**Maximum shift of a host atom and outward shift of the neighbours of point defects in crystals that contain tellurium**

The table lists the maximum shift of a host atom and outward shift of the neighbours of 14 point defects in crystals that contain tellurium, calculated with PBE in Quantum ESPRESSO.

```json
[
  {"crystal": "Zn2TeSe", "crystal structure": "P3m1", "defect": "Zn vacancy (next to 1 Se and 3 Te), cell of 35 atoms", "max. shift of a host atom (Å)": 0.238, "mean outward shift of neighbours (Å)": -0.208},
  {"crystal": "Cd2TeSe", "crystal structure": "R3m", "defect": "Cd-on-Te antisite (site 2 of 2), cell of 32 atoms", "max. shift of a host atom (Å)": 0.182, "mean outward shift of neighbours (Å)": 0.040},
  {"crystal": "Ge4TeSe2S", "crystal structure": "R3m", "defect": "Se-on-Ge antisite (site 2 of 4), cell of 32 atoms", "max. shift of a host atom (Å)": 0.299, "mean outward shift of neighbours (Å)": 0.143},
  {"crystal": "Cs4CdHgTe2", "crystal structure": "R-3m", "defect": "Hg-on-Cd antisite, −2% biaxial strain in the (0001) plane, cell of 32 atoms", "max. shift of a host atom (Å)": 0.012, "mean outward shift of neighbours (Å)": -0.005},
  {"crystal": "Sc4GeTe7", "crystal structure": "P-3m1", "defect": "Sc vacancy (site 2 of 2), cell of 35 atoms", "max. shift of a host atom (Å)": 0.897, "mean outward shift of neighbours (Å)": 0.449},
  {"crystal": "ZnCd4TeSe4", "crystal structure": "R3m", "defect": "Cd vacancy (site 1 of 4), cell of 29 atoms", "max. shift of a host atom (Å)": 0.415, "mean outward shift of neighbours (Å)": -0.344},
  {"crystal": "Cr2TeSe", "crystal structure": "P-3m1", "defect": "Te vacancy, cell of 31 atoms", "max. shift of a host atom (Å)": 0.160, "mean outward shift of neighbours (Å)": 0.062},
  {"crystal": "PdTe2", "crystal structure": "Pa-3", "defect": "Pd vacancy, cell of 23 atoms", "max. shift of a host atom (Å)": 0.073, "mean outward shift of neighbours (Å)": -0.012},
  {"crystal": "CaPbTe2", "crystal structure": "P4/mmm", "defect": "Te vacancy (next to 4 Ca and 2 Pb), cell of 31 atoms", "max. shift of a host atom (Å)": 0.159, "mean outward shift of neighbours (Å)": 0.019},
  {"crystal": "PbTe", "crystal structure": "rock salt", "defect": "Pb vacancy, cell of 31 atoms", "max. shift of a host atom (Å)": 0.041, "mean outward shift of neighbours (Å)": 0.028},
  {"crystal": "CdTe", "crystal structure": "zinc blende", "defect": "Cd-on-Te antisite, cell of 32 atoms", "max. shift of a host atom (Å)": 0.063, "mean outward shift of neighbours (Å)": 0.063},
  {"crystal": "Pb4TeSeS2", "crystal structure": "R3m", "defect": "S-on-Se antisite, −2% biaxial strain in the (0001) plane, cell of 32 atoms", "max. shift of a host atom (Å)": 0.084, "mean outward shift of neighbours (Å)": -0.056},
  {"crystal": "Ge2Sb2Te5", "crystal structure": "Cm", "defect": "Ge vacancy (site 1 of 2), cell of 35 atoms", "max. shift of a host atom (Å)": 0.375, "mean outward shift of neighbours (Å)": -0.019},
  {"crystal": "PtTe", "crystal structure": "R-3m", "defect": "Te-on-Pt antisite, cell of 28 atoms", "max. shift of a host atom (Å)": 0.384, "mean outward shift of neighbours (Å)": 0.223}
]
```

The maximum shift of a host atom and the outward shift of the neighbours show no clear relation in this table. Averaged over the 3 crystals that contain germanium, the maximum shift of a host atom is 0.524 Å. The remaining crystals average 0.165 Å.